Volume per atom, bulk modulus and density across crystals that contain silicon, as calculated

Unnamed-code calculations at the r2SCAN level supplied the volume per atom, bulk modulus and density of the 6 crystals that contain silicon collected here. The mean atomic mass column is read off the formula, not computed in the runs.

```
crystal	volume per atom (Å³)	bulk modulus (GPa)	density (g/cm³)	mean atomic mass (u)
SiO2 (Fd-3m)	16.89	158	1.97	20.0
ZrSi2 (Cmcm)	16.75	127	4.87	49.1
TiSi (Cmmm)	14.38	131	4.38	38.0
SiO2 (P4_12_12)	14.30	14	2.33	20.0
TiSi2 (Fddd)	13.97	147	4.12	34.7
Mn3Si (Fm-3m)	12.15	196	6.59	48.2
```

At the top stands Mn3Si, whose density of 6.59 g/cm³ is the highest in the table. At the other end lies SiO2 (Fd-3m), at 1.97 g/cm³. Where the mean atomic mass is higher, the density is usually higher too. ZrSi2 and Mn3Si do not fit the pattern. The mean atomic mass of ZrSi2, 49.1 u, is higher than that of Mn3Si, 48.2 u, but its density is lower: 4.87 g/cm³ versus 6.59 g/cm³. Although its atoms are heavier, ZrSi2 is less dense than Mn3Si. Its volume per atom of 16.75 Å³, against 12.15 Å³ for Mn3Si, accounts for this fully, since density is mean atomic mass over volume per atom.